Point defects in crystals that contain oxygen, calculated maximum atomic spin moment and distance to the site's neighbours

This table holds calculated maximum atomic spin moment and distance to the site's neighbours for 7 point defects in crystals that contain oxygen. The method was PBEsol, and the program was ABINIT.

<table>
<tr><th>crystal</th><th>crystal structure</th><th>defect</th><th>max. spin moment of an atom (μB)</th><th>mean distance to neighbours (Å)</th></tr>
<tr><td>Sr2Co2O5</td><td>P4/mmm</td><td>20% N</td><td>1.88</td><td>1.751</td></tr>
<tr><td>SiO2</td><td>rutile</td><td>25% N</td><td>0.69</td><td>1.815</td></tr>
<tr><td>HfSiO4</td><td>F-43m</td><td>Ag-doped, cell of 24 atoms</td><td>0.16</td><td>1.940</td></tr>
<tr><td>TiSnO4</td><td>Cmmm</td><td>V-doped, cell of 24 atoms</td><td>0.87</td><td>1.944</td></tr>
<tr><td>NbPO5</td><td>P4/nmm</td><td>Hf-doped, cell of 28 atoms</td><td>0.29</td><td>2.023</td></tr>
<tr><td>HfTiO4</td><td>C2</td><td>25% F</td><td>0.80</td><td>2.092</td></tr>
<tr><td>ZnO</td><td>I4/mmm</td><td>25% Fe, −0.8% biaxial strain in the (001) plane</td><td>3.56</td><td>2.144</td></tr>
</table>

The distance to the site's neighbours is largest for ZnO with 25% Fe and smallest for Sr2Co2O5 with 20% N. The two values are 2.144 Å and 1.751 Å. Sorting by distance to the site's neighbours does not sort the maximum atomic spin moment in any clear way.